For 11 crystals of space group P6/mmm, the minimum optical phonon frequency, elastic constant C33, maximum zone-centre phonon frequency without LO shift and elastic constant C13 were calculated with PET-OMAD-S using UPET 0.3.1. The results are tabulated below.

```
crystal,min. optical phonon at Γ (cm⁻¹),C33 (GPa),"max. phonon at Γ, no LO shift (cm⁻¹)",C13 (GPa)
Na2Tl,-45.83,39.18,162.71,6
Zn2Cd,42.43,66.06,180.59,54
TaGa2,79.12,254.01,222.90,100
YCu5,39.57,194.14,271.41,81
CaPd5,59.90,259.98,282.63,96
TaAl2,84.99,280.04,400.08,88
NbB2,402.51,344.62,763.59,175
TaB2,388.75,373.23,777.27,190
TaMo2B6,89.54,350.16,826.44,193
VB2,459.80,461.86,931.71,139
WMoO6,-279.70,536.96,985.86,33
```

The elastic constant C13 ranged from 6 GPa for Na2Tl up to 193 GPa for TaMo2B6. A higher minimum optical phonon frequency tended to go with a higher elastic constant C13 in this table.

VB2 and TaMo2B6 were one exception. Although VB2 had the higher minimum optical phonon frequency (459.80 cm⁻¹, against 89.54 cm⁻¹ for TaMo2B6), its elastic constant C13 of 139 GPa was lower than the 193 GPa of TaMo2B6. Mean elastic constant C13: 174 GPa for the 4 crystals that contain boron, 65 GPa for the others. Where the table gave a negative phonon frequency, that frequency was imaginary, and the structure was therefore not stable in this form.